### Worked example: band gaps of crystals with the wurtzite structure

Let us work through a set of 10 crystals with the wurtzite structure. Their band gaps were calculated with VASP at the HSE06 level and are listed below. The structures used here were relaxed beforehand with PBE. One column is different: the mean atomic mass is simply taken from the formula of each crystal.

| crystal | band gap (eV) | mean atomic mass (u) |
|---|---|---|
| BeO | 9.3 | 12.5 |
| AlN | 5.4 | 20.5 |
| LiCl | 7.3 | 21.2 |
| BAs | 1.8 | 42.9 |
| ZnS | 3.3 | 48.7 |
| MgSe | 3.5 | 51.6 |
| HgS | 0.4 | 116.3 |
| PbS | 2.1 | 119.6 |
| HgSe | 0.0 | 139.8 |
| PbSe | 1.8 | 143.1 |

Of all the crystals listed, BeO has the largest band gap, 9.3 eV, while HgSe has the smallest, 0.0 eV. In most rows, the mean atomic mass is lower when the band gap is larger. This is a tendency rather than a strict rule. A departure from this is found for MgSe and BAs. Although the band gap of MgSe is larger (3.5 eV versus 1.8 eV), its mean atomic mass is higher (51.6 u versus 42.9 u).